All 11 films that contain selenium in the table were calculated in VASP 6.6.1 with LDA, and the ionisation energy, band gap and electron affinity given are the resulting values. Before these calculations, all structures had been relaxed using PBE.

```
crystal            crystal structure                    film  ionisation energy (eV)  band gap (eV)  electron affinity (eV)
BeSe(11-20)                 wurtzite                   3.7 Å                   6.680           3.64                    3.04
SnPbSe2(11-20)                  R-3m                   8.7 Å                   4.820           0.79                    4.03
LiGaSe2(11-20)                   R3m                   4.1 Å                   6.476           2.45                    4.03
Sn2Sb2Se5(010)                    Cm                  11.8 Å                   4.995           0.88                    4.12
Si2SeO3(0001)                      –  7 Å, Se at the surface                   6.592           2.18                    4.42
MgZnSe2(10-10)                P6_3mc                   7.2 Å                   6.154           1.72                    4.44
ZnSe2(110)                      Pa-3                   6.7 Å                   5.307           0.63                    4.67
Cd4SeS3(010)                      Cm                  10.6 Å                   6.176           1.44                    4.74
BiSeCl(001)                     Pnma                  15.6 Å                   6.261           1.51                    4.76
Li2Nb2SeO5(10-11)                  –  9 Å, Se at the surface                   6.845           2.02                    4.82
GeSe2(110)                     I-42d                  15.0 Å                   6.306           1.33                    4.98
```

On the whole, crystals with a higher ionisation energy also have a larger band gap, though the trend is not strict. This does not hold for GeSe2(110) and MgZnSe2(10-10). The ionisation energy of GeSe2(110) is higher (6.306 eV against 6.154 eV), but its band gap of 1.33 eV is smaller than the 1.72 eV of MgZnSe2(10-10). The band gap ranges from 0.63 eV for ZnSe2(110) up to 3.64 eV for BeSe(11-20).